The table below lists the mean nearest-neighbour distance and lattice parameter c of 6 crystals of space group P422, all calculated with PBE in the unnamed plane-wave code.

\begin{tabular}{lrr}
\hline
crystal & mean nearest-neighbour distance (Å) & c (Å) \\
\hline
TaWS8 & 2.31 & 6.0956 \\
TaWSe8 & 2.64 & 6.3831 \\
In8Ni3Ag & 2.74 & 5.5629 \\
In8NiAg3 & 2.84 & 5.6647 \\
TaWTe8 & 2.85 & 6.8804 \\
NiPtRh2Pb8 & 2.93 & 5.8399 \\
\hline
\end{tabular}

There is no clear link between the lattice parameter c and the mean nearest-neighbour distance among these crystals. The mean lattice parameter c is 6.4530 Å for the 3 crystals that contain tantalum, and 5.6892 Å for those that do not.